For 10 crystals that contain indium, mean nearest-neighbour distance and Fermi velocity were calculated with optB86b-vdW using VASP 6.6.1. The results are tabulated below.

| crystal | structure | mean nearest-neighbour distance (Å) | mean Fermi velocity (×10⁵ m/s) |
|---|---|---|---|
| AlIn3 | P4/mmm | 3.1435 | 10.7 |
| InS | rock salt | 2.8217 | 7.6 |
| InCuAgPd | P3m1 | 2.7148 | 8.5 |
| InNiCu2 | P4/mmm | 2.6319 | 6.1 |
| InPd | CsCl type | 2.8365 | 9.7 |
| Li2InIr | F-43m | 2.7209 | 7.8 |
| InAgAuPd | P3m1 | 2.7922 | 8.9 |
| InCoAgPd | P3m1 | 2.6877 | 2.9 |
| In3Pb | Cmmm | 3.3085 | 10.6 |
| InS | NiAs type | 2.8351 | 7.1 |

AlIn3 has the highest Fermi velocity in the table, 10.7 ×10⁵ m/s. The lowest Fermi velocity, 2.9 ×10⁵ m/s, belongs to InCoAgPd. Crystals with a larger mean nearest-neighbour distance mostly have a higher Fermi velocity. An exception: the mean nearest-neighbour distance of InS (NiAs type) is larger than that of InCuAgPd (2.8351 Å against 2.7148 Å), whereas its Fermi velocity is lower (7.1 ×10⁵ m/s against 8.5 ×10⁵ m/s).